**Point defects in crystals that contain oxygen, calculated maximum gap near the Fermi level and distance to the site's neighbours**

The table below lists the maximum gap near the Fermi level and distance to the site's neighbours of 10 point defects in crystals that contain oxygen, calculated at the PBE0 level with the unnamed plane-wave code.

```
crystal	crystal structure	defect	max. gap near the Fermi level (eV)	mean distance to neighbours (Å)
SrTiO3	I4/mcm	Mo-doped, cell of 40 atoms	1.73	2.00
Ba2In2O5	Ima2	Zn-doped, cell of 36 atoms	1.77	2.19
SrRuTeO6	P312	N-doped, cell of 27 atoms	2.51	1.91
CaTiGeO5	C2/c	Ga-doped, cell of 32 atoms	3.57	1.83
LiC2O2	C2/m	Si-doped, cell of 50 atoms	3.77	1.55
Cu2GeO4	I4_1/amd	Si-doped, cell of 28 atoms	3.99	1.65
Y2CN2O2	P6_3/mmc	Si-doped, cell of 42 atoms	4.03	1.57
LiNbO3	R3c	Au-doped, cell of 40 atoms	4.40	2.55
CaTa4O11	P6_322	Nb-doped, cell of 32 atoms	5.71	1.98
ZrO2	P4_2/nmc	Ba-doped, cell of 48 atoms	6.21	2.57
```

At the top of the range for distance to the site's neighbours is Ba-doped ZrO2, with 2.57 Å. At the bottom is Si-doped LiC2O2, with 1.55 Å. In this table there is no clear relationship between maximum gap near the Fermi level and distance to the site's neighbours.